## Densities of states near the Fermi level for a set of crystals of three elements

Below are 8 crystals of three elements. Their densities of states near the Fermi level come from rev-vdW-DF2 calculations run in Quantum ESPRESSO. Mean atomic masses are given for comparison. They follow from the formula and are not an output of the calculations.

```
crystal	DOS within 0.2 eV of the Fermi level (states/eV per atom)	mean atomic mass (u)
PtWS4 (P2/m)	0.473	84.5
SiTe3O (Cm)	0.320	85.4
TaMoO4 (P-6m2)	0.488	56.8
ZrPdTe4 (P2/m)	0.541	118.0
CdSnS2 (P4/nmm)	0.209	73.8
YVS6 (Pm)	0.306	41.5
ZnCdO2 (P4/mmm)	0.081	52.4
VGaSn2 (R3m)	0.878	89.5
```

As a tendency, the crystals with the higher densities of states near the Fermi level are also those with the higher mean atomic masses, with some exceptions. One case against the tendency: TaMoO4 has a density of states near the Fermi level of 0.488 states/eV per atom and SiTe3O one of 0.320 states/eV per atom, but the mean atomic mass of TaMoO4 (56.8 u) is lower than that of SiTe3O (85.4 u). No crystal here has a density of states near the Fermi level above that of VGaSn2, which is 0.878 states/eV per atom, and none has one below that of ZnCdO2, which is 0.081 states/eV per atom.